We calculated the density and minimum optical phonon frequency of 16 crystals that contain mercury with PET-OMat-S in UPET 0.3.1, and the table collects the results.

| crystal | density (g/cm³) | min. optical phonon at Γ (cm⁻¹) |
|---|---|---|
| MgHgS2 (P3m1) | 4.80 | 52.76 |
| Mg2Cd2HgTe5 (P3m1) | 5.17 | 11.49 |
| MgHgTe2 (I-42d) | 5.59 | 26.75 |
| CdHgSnSe3 (P3m1) | 5.60 | 10.73 |
| ZnCd2Hg2S5 (Imm2) | 5.62 | 24.41 |
| MgHg2S3 (Imm2) | 5.65 | 28.78 |
| MgHg3SeS3 (R3m) | 6.19 | 20.97 |
| Zn2Hg3Se2S3 (Cm) | 6.45 | 24.31 |
| HgZnTe2 (P-4m2) | 6.54 | 31.73 |
| Cd3Hg3P4 (P-42m) | 6.97 | −46.48 |
| Hg6Te3Se2S (P3m1) | 7.40 | 14.52 |
| MgHg2N2 (I4/mcm) | 8.51 | −173.94 |
| HgPbTe2 (R-3m) | 8.55 | 26.07 |
| Ni2HgSi (P4/mmm) | 10.65 | 56.52 |
| NiHg4 (Im-3m) | 12.05 | 21.90 |
| NiHg2 (P4/mmm) | 12.47 | 51.34 |

Knowing the density of a crystal in this table says little about its minimum optical phonon frequency. Among these crystals, MgHgS2 has the lowest density, 4.80 g/cm³, while that of NiHg2 is highest, 12.47 g/cm³.

The phonon table lists imaginary frequencies as negative values. Where such values appear, the structure cannot be stable in the form used for the calculation. Not all of these crystals have been made, and calculations like these cannot show whether they can be.